Point defects in crystals that contain silicon: distance to the site's neighbours, maximum gap near the Fermi level and change in volume per atom

What follows are the calculated distance to the site's neighbours, maximum gap near the Fermi level and change in volume per atom of 8 point defects in crystals that contain silicon. The method was LDA, and the program was Quantum ESPRESSO.

```
crystal   crystal structure                      defect  mean distance to neighbours (Å)  max. gap near the Fermi level (eV)  change in volume (%)
Si3SnO8                Cmmm                     6.25% N                           1.8527                               3.058                 0.918
Si3N4                  P31c   C-doped, cell of 28 atoms                           1.8021                               2.985                 1.146
TiSi2O6                C222                     16.7% F                           1.7426                               2.920                -2.833
Si2CO6                   C2   N-doped, cell of 36 atoms                           1.5397                               2.203                 1.786
Si3Ge3N8                 Pm   S-doped, cell of 28 atoms                           2.3222                               1.755                 0.548
SiC                     R3m   N-doped, cell of 40 atoms                           1.9012                               1.395                -0.496
SiGe                   Pmm2  Sb-doped, cell of 24 atoms                           2.5838                               0.330                 1.872
Si3Ge                  C2/m                       25% P                           2.3453                               0.227                -1.928
```

The distance to the site's neighbours spans a range from 1.5397 Å for N-doped Si2CO6 to 2.5838 Å for Sb-doped SiGe. Crystals with a larger maximum gap near the Fermi level tend to have a smaller distance to the site's neighbours. The tendency does not hold for Si3SnO8 with 6.25% N and N-doped Si2CO6. Of the two, Si3SnO8 with 6.25% N has the larger maximum gap near the Fermi level, at 3.058 eV compared with 2.203 eV. But its distance to the site's neighbours of 1.8527 Å is larger than the 1.5397 Å of N-doped Si2CO6. Split the table in two. The 3 crystals that contain germanium average 2.4171 Å in distance to the site's neighbours, and the remaining ones average 1.7677 Å.